The calculations used PBE as implemented in PySCF 2.15.1. They were carried out for 10 crystals of two elements. The table gives the resulting band gaps. Before these calculations, all structures were relaxed with LDA. The mean atomic mass was taken from the formula. The calculations do not affect it.

| crystal | structure | band gap (eV) | mean atomic mass (u) |
|---|---|---|---|
| SnO2 | Fd-3m | 1.65 | 50 |
| LaSe | rock salt | 0.00 | 109 |
| GeO2 | rutile | 1.78 | 35 |
| SnO2 | rutile | 1.04 | 50 |
| InAs | zinc blende | 0.00 | 95 |
| In2Se3 | P6_1 | 1.07 | 93 |
| EuGe2 | P6/mmm | 0.00 | 99 |
| TbAs | rock salt | 0.00 | 117 |
| GdAg | CsCl type | 0.00 | 133 |
| SiC | zinc blende | 1.40 | 20 |

The table shows a tendency. A higher mean atomic mass usually comes with a smaller band gap. Compare SnO2 (Fd-3m) with SiC. SnO2 (Fd-3m) has the higher mean atomic mass of the two, 50 u against 20 u. Its band gap is still larger, 1.65 eV against 1.40 eV. This pair is an exception. Taken together, the 3 crystals that contain oxygen average 1.49 eV in band gap. The remaining crystals average 0.35 eV.